## Formation energy, density and volume per atom for a set of crystals of space group Pm-3m

For 10 crystals of space group Pm-3m, the formation energy, density and volume per atom were calculated with SevenNet-0, using SevenNet, and are collected in the table that follows. The mean atomic mass in the table is not a result of the calculations. It follows directly from the chemical formula.

\begin{tabular}{lrrrr}
\hline
crystal & formation energy (eV/atom) & density (g/cm³) & volume per atom (Å³) & mean atomic mass (u) \\
\hline
Sr3PbF8 & -3.5363 & 5.049 & 17.0 & 52 \\
Ca3PbF8 & -3.5070 & 4.464 & 14.9 & 40 \\
Ba3PbF8 & -3.4968 & 5.360 & 19.9 & 64 \\
Mg3PbF8 & -3.0030 & 4.911 & 12.2 & 36 \\
Ca3ZnO4 & -2.5302 & 3.942 & 13.1 & 31 \\
Zr4C3N & -1.1091 & 6.647 & 13.0 & 52 \\
ZrHf3C4 & -0.9650 & 11.011 & 12.7 & 84 \\
Mn3GaN & -0.3266 & 7.646 & 10.8 & 50 \\
Cd3SnO & -0.1991 & 7.450 & 21.0 & 94 \\
Cr3GaP & 0.1721 & 5.646 & 15.1 & 51 \\
\hline
\end{tabular}

The density is highest for ZrHf3C4, which reaches 11.011 g/cm³, and lowest for Ca3ZnO4, which has 3.942 g/cm³. On the whole, crystals with a higher mean atomic mass also have a higher density. One exception is Ba3PbF8. Its mean atomic mass of 64 u exceeds the 50 u of Mn3GaN, while its density, at 5.360 g/cm³, is lower than that of Mn3GaN, at 7.646 g/cm³. Although the atoms of Ba3PbF8 are heavier than those of Mn3GaN, Ba3PbF8 has the lower density. This follows from the volume per atom, which is 19.9 Å³ for Ba3PbF8 and only 10.8 Å³ for Mn3GaN. The larger volume more than offsets the greater mass. Averaged over the 4 crystals that contain lead, the density is 4.946 g/cm³. For the remaining crystals the mean is 7.057 g/cm³.